Substitution energy and change in volume per atom of silicon-doped crystals

The following table contains calculated substitution energy and change in volume per atom for 16 silicon-doped crystals. All calculations used SevenNet-l3i5+D3(BJ) and were run in SevenNet.

| crystal | crystal structure | defect | substitution energy (eV) | change in volume (%) |
|---|---|---|---|---|
| SrTiO3 | cubic perovskite | Si-doped, cell of 40 atoms | 9.8 | 3.3 |
| GaP | zinc blende | Si-doped, cell of 32 atoms | 1.2 | 0.6 |
| BP | I-4m2 | Si-doped, +1.6% biaxial strain in the (001) plane, cell of 32 atoms | 1.0 | 0.3 |
| AlInBi2 | P-4m2 | Si-doped, cell of 32 atoms | 0.5 | 0.1 |
| GaInAsP | R3m | Si-doped, cell of 32 atoms | 1.2 | 0.0 |
| Pd3P2S8 | P-3m1 | Si-doped, cell of 26 atoms | −0.5 | −0.1 |
| Ga4In3As2P5 | Cm | Si-doped, cell of 28 atoms | 1.1 | −0.3 |
| Al5As3P2 | R3m | Si-doped, cell of 30 atoms | 1.0 | −0.4 |
| AlInO3 | P6_3/mmc | Si-doped, cell of 30 atoms | 2.0 | −0.6 |
| Ga3InS4 | P3m1 | Si-doped, cell of 32 atoms | 0.5 | −0.6 |
| GaSe | P-6m2 | Si-doped, cell of 32 atoms | 0.6 | −0.9 |
| Ga4Te2SeS | P3m1 | Si-doped, cell of 32 atoms | 0.5 | −1.0 |
| InGaZnO4 | R3m | Si-doped, cell of 28 atoms | −1.2 | −1.2 |
| La2MgGeO6 | R-3 | Si-doped, cell of 40 atoms | −2.9 | −1.5 |
| Al2GaInN4 | Pm | Si-doped, cell of 32 atoms | −1.4 | −1.5 |
| Ag3SbS3 | R3c | Si-doped, cell of 28 atoms | −0.3 | −3.8 |

Across the table, the substitution energy is highest for Si-doped SrTiO3 (9.8 eV) and lowest for Si-doped La2MgGeO6 (−2.9 eV). There is a broad tendency for the substitution energy to increase with the change in volume per atom: entries with a larger change in volume per atom mostly show a higher substitution energy. The trend does not hold for Si-doped AlInBi2 and Si-doped AlInO3. The change in volume per atom is larger for Si-doped AlInBi2 (0.1 %) than for Si-doped AlInO3 (−0.6 %), but the substitution energy of Si-doped AlInBi2, 0.5 eV, is lower than the 2.0 eV of Si-doped AlInO3.